We report calculated mean nearest-neighbour distance and density for 8 crystals of three elements. Calculations used PBEsol in GPAW. Mean atomic mass is determined by the formula and was not computed.

```
crystal           mean atomic mass (u)  mean nearest-neighbour distance (Å)  density (g/cm³)
Al2AsN (Cm)                         36                                 2.05            3.825
Na3GaF6 (Fm-3m)                     25                                 2.13            3.118
Si6Ge5C (Cm)                        45                                 2.19            3.942
CaCdO2 (P4/mmm)                     46                                 2.36            5.805
ZrSi3Ge4 (P3m1)                     58                                 2.43            4.213
ZrTiGe (P-62m)                      71                                 2.67            6.644
Li3In2Bi2 (C2/m)                    95                                 2.81            6.860
In3Br2Cl (P-6m2)                    90                                 3.18            4.649
```

A higher mean atomic mass is mostly accompanied by a larger mean nearest-neighbour distance. Al2AsN deviates from this trend: its mean atomic mass (36 u) exceeds that of Na3GaF6 (25 u), yet its mean nearest-neighbour distance (2.05 Å) is smaller than that of Na3GaF6 (2.13 Å). The largest mean nearest-neighbour distance is found for In3Br2Cl, the smallest mean nearest-neighbour distance for Al2AsN.